Table of density, volume per atom, formation energy and band gap for crystals that contain calcium

This table holds calculated density, volume per atom, formation energy and band gap for 8 crystals that contain calcium. The method was optB88-vdW, run in VASP.

| crystal | density (g/cm³) | volume per atom (Å³) | formation energy (eV/atom) | band gap (eV) |
|---|---|---|---|---|
| Ca2GaSbO6 (P4/mmm) | 5.03 | 12.133 | -2.4018 | 1.0 |
| Ca2TeSe (P-6m2) | 4.06 | 29.347 | -1.8957 | 1.7 |
| Ca2AuAs (Heusler) | 6.22 | 23.483 | -1.1066 | 0.3 |
| CaAlSiH (P3m1) | 2.30 | 17.353 | -0.4924 | 0.5 |
| CaB2C2 (I4/mcm) | 2.71 | 10.515 | -0.4915 | 0.5 |
| CaAl2Ge2 (P-3m1) | 3.67 | 21.684 | -0.4906 | 0.0 |
| CaAl2Ga2 (P-3m1) | 3.44 | 22.533 | -0.2698 | 0.0 |
| CaPbB4C4 (I422) | 4.85 | 11.593 | -0.0841 | 0.4 |

Crystals with a higher formation energy mostly have a smaller band gap. CaB2C2 is an exception. Its formation energy is higher than that of Ca2AuAs, -0.4915 eV/atom against -1.1066 eV/atom. Yet its band gap is larger, 0.5 eV against 0.3 eV. Averaged over the 3 crystals that contain aluminium, the band gap is 0.2 eV. Averaged over the others, it is 0.8 eV. The calculations cover crystals that may not all be makeable. Some exist only on paper.